The table lists the volume per atom, formation energy and minimum direct gap of 10 crystals of space group P4/mmm, calculated with rev-vdW-DF2 in VASP. No calculation is needed for the mean atomic mass, since the formula determines it.

```
crystal    mean atomic mass (u)  volume per atom (Å³)  formation energy (eV/atom)  minimum direct gap (eV)
Pb4Se3S                   137.2                  28.7                     −0.5864                     0.30
Pb2SeS                    131.4                  28.0                     −0.6064                     0.26
Pb4SeS3                   125.5                  27.2                     −0.6309                     0.28
TaAlPb2O6                  71.8                  12.4                     −2.4258                     1.50
LuAl2BiO6                  53.4                  10.3                     −2.8083                     3.04
Li2MgHgF6                  35.3                  15.7                     −2.3868                     3.74
Li2MgCdF6                  26.5                  14.6                     −2.6695                     4.88
ZnSiF6                     25.9                  14.6                     −2.6203                     2.88
Li2MgZnF6                  21.8                  12.3                     −2.8272                     5.56
MgSiF6                     20.8                  13.4                     −3.1065                     1.95
```

The formation energy is highest for Pb4Se3S, at −0.5864 eV/atom, and lowest for MgSiF6, at −3.1065 eV/atom. There is a tendency for the formation energy to be higher when the mean atomic mass is higher. LuAl2BiO6 and ZnSiF6 run counter to this tendency. The mean atomic mass of LuAl2BiO6 (53.4 u) exceeds that of ZnSiF6 (25.9 u), whereas the formation energy of LuAl2BiO6 (−2.8083 eV/atom) is lower than that of ZnSiF6 (−2.6203 eV/atom). The mean formation energy is −0.6079 eV/atom among the 3 crystals that contain sulfur and −2.6921 eV/atom among the rest. Down the group, the formation energy rises without a break: Li2MgZnF6 −2.8272 eV/atom, Li2MgCdF6 −2.6695 eV/atom, Li2MgHgF6 −2.3868 eV/atom.

Calculations of this kind do not show whether all of these crystals can be made. Some of them exist only on paper.